Table of elastic constant C11, Young's modulus and minimum optical phonon frequency: crystals of space group P4/mmm

For 14 crystals of space group P4/mmm, the elastic constant C11, Young's modulus and minimum optical phonon frequency were calculated with MACE-MPA-0 using MACE, and the table gives the results.

```json
[
  {"crystal": "FePtIr6", "C11 (GPa)": 534, "Young's modulus (GPa)": 460, "min. optical phonon at Γ (cm⁻¹)": 95.13},
  {"crystal": "MoTeO6", "C11 (GPa)": 445, "Young's modulus (GPa)": 264, "min. optical phonon at Γ (cm⁻¹)": -223.77},
  {"crystal": "NbWMo2", "C11 (GPa)": 445, "Young's modulus (GPa)": 314, "min. optical phonon at Γ (cm⁻¹)": 145.01},
  {"crystal": "Na2TaBiO6", "C11 (GPa)": 312, "Young's modulus (GPa)": 201, "min. optical phonon at Γ (cm⁻¹)": -122.84},
  {"crystal": "SrTi2GeO6", "C11 (GPa)": 289, "Young's modulus (GPa)": 217, "min. optical phonon at Γ (cm⁻¹)": -219.06},
  {"crystal": "Ba2YTaO6", "C11 (GPa)": 253, "Young's modulus (GPa)": 178, "min. optical phonon at Γ (cm⁻¹)": -232.51},
  {"crystal": "ScPb2SbO6", "C11 (GPa)": 242, "Young's modulus (GPa)": 200, "min. optical phonon at Γ (cm⁻¹)": -133.58},
  {"crystal": "Nb3Co2Cu", "C11 (GPa)": 219, "Young's modulus (GPa)": 123, "min. optical phonon at Γ (cm⁻¹)": 70.72},
  {"crystal": "ZrHfSiGe", "C11 (GPa)": 186, "Young's modulus (GPa)": 149, "min. optical phonon at Γ (cm⁻¹)": 79.06},
  {"crystal": "BaSnSO2", "C11 (GPa)": 157, "Young's modulus (GPa)": 117, "min. optical phonon at Γ (cm⁻¹)": -141.59},
  {"crystal": "SrPbO2", "C11 (GPa)": 138, "Young's modulus (GPa)": 104, "min. optical phonon at Γ (cm⁻¹)": -184.28},
  {"crystal": "TiAlAg2", "C11 (GPa)": 134, "Young's modulus (GPa)": 85, "min. optical phonon at Γ (cm⁻¹)": 84.16},
  {"crystal": "Li6BrClO2", "C11 (GPa)": 99, "Young's modulus (GPa)": 97, "min. optical phonon at Γ (cm⁻¹)": 100.25},
  {"crystal": "Y3Zn2Ag", "C11 (GPa)": 91, "Young's modulus (GPa)": 82, "min. optical phonon at Γ (cm⁻¹)": 67.21}
]
```

In most pairs, the crystal with the higher elastic constant C11 also has the higher Young's modulus. The tendency fails for Na2TaBiO6 and SrTi2GeO6. Although Na2TaBiO6 has the higher elastic constant C11, 312 GPa against 289 GPa, its Young's modulus of 201 GPa is lower than the 217 GPa of SrTi2GeO6. The elastic constant C11 ranges from 91 GPa for Y3Zn2Ag to 534 GPa for FePtIr6.

Phonon frequencies below zero in this table are imaginary frequencies and mark the structure as unstable in this form.